Mean nearest-neighbour distance, formation energy and density in crystals of space group P2/m

Below are mean nearest-neighbour distance, formation energy and density for 12 crystals of space group P2/m. The values come from SevenNet-l3i5 calculations run in SevenNet. The mean atomic mass is not a calculated result. It follows from the formula.

```json
[
  {"crystal": "LiSn", "mean nearest-neighbour distance (Å)": 3.0160, "formation energy (eV/atom)": -0.329, "density (g/cm³)": 5.004, "mean atomic mass (u)": 62.8},
  {"crystal": "Sc2AlGa3N6", "mean nearest-neighbour distance (Å)": 2.1467, "formation energy (eV/atom)": -0.832, "density (g/cm³)": 5.541, "mean atomic mass (u)": 34.2},
  {"crystal": "Sc2GaInN4", "mean nearest-neighbour distance (Å)": 2.2341, "formation energy (eV/atom)": -0.877, "density (g/cm³)": 5.940, "mean atomic mass (u)": 41.3},
  {"crystal": "YScGaInN4", "mean nearest-neighbour distance (Å)": 2.2967, "formation energy (eV/atom)": -0.795, "density (g/cm³)": 6.244, "mean atomic mass (u)": 46.8},
  {"crystal": "Zr2HfGeO8", "mean nearest-neighbour distance (Å)": 2.0278, "formation energy (eV/atom)": -2.893, "density (g/cm³)": 6.324, "mean atomic mass (u)": 46.8},
  {"crystal": "TaNb3Se8", "mean nearest-neighbour distance (Å)": 2.5998, "formation energy (eV/atom)": -0.629, "density (g/cm³)": 6.720, "mean atomic mass (u)": 91.0},
  {"crystal": "Cd4SiSnO8", "mean nearest-neighbour distance (Å)": 2.0618, "formation energy (eV/atom)": -1.453, "density (g/cm³)": 6.968, "mean atomic mass (u)": 51.7},
  {"crystal": "Zr6HfTiN8", "mean nearest-neighbour distance (Å)": 2.2580, "formation energy (eV/atom)": -1.718, "density (g/cm³)": 7.724, "mean atomic mass (u)": 55.4},
  {"crystal": "Pb6Se5S", "mean nearest-neighbour distance (Å)": 3.0752, "formation energy (eV/atom)": -0.563, "density (g/cm³)": 7.815, "mean atomic mass (u)": 139.2},
  {"crystal": "HfTi2N3", "mean nearest-neighbour distance (Å)": 2.1617, "formation energy (eV/atom)": -1.757, "density (g/cm³)": 8.434, "mean atomic mass (u)": 52.7},
  {"crystal": "Co5Ni", "mean nearest-neighbour distance (Å)": 2.4666, "formation energy (eV/atom)": -0.016, "density (g/cm³)": 9.009, "mean atomic mass (u)": 58.9},
  {"crystal": "NbVW2", "mean nearest-neighbour distance (Å)": 2.7215, "formation energy (eV/atom)": -0.039, "density (g/cm³)": 13.326, "mean atomic mass (u)": 127.9}
]
```

-0.016 eV/atom for Co5Ni is the highest formation energy listed. The lowest is -2.893 eV/atom, for Zr2HfGeO8. Crystals with a higher formation energy mostly have a larger mean nearest-neighbour distance as well.

Against the trend, Sc2AlGa3N6 has a higher formation energy than Zr6HfTiN8, -0.832 eV/atom against -1.718 eV/atom, and a mean nearest-neighbour distance that is smaller, 2.1467 Å against 2.2580 Å. The same break shows for Co5Ni against Pb6Se5S. With the higher formation energy, -0.016 eV/atom against -0.563 eV/atom, Co5Ni still has a mean nearest-neighbour distance that is smaller, 2.4666 Å against 3.0752 Å. Of the crystals listed, 3 contain hafnium. For them the formation energy averages -2.123 eV/atom. The remaining crystals average -0.615 eV/atom.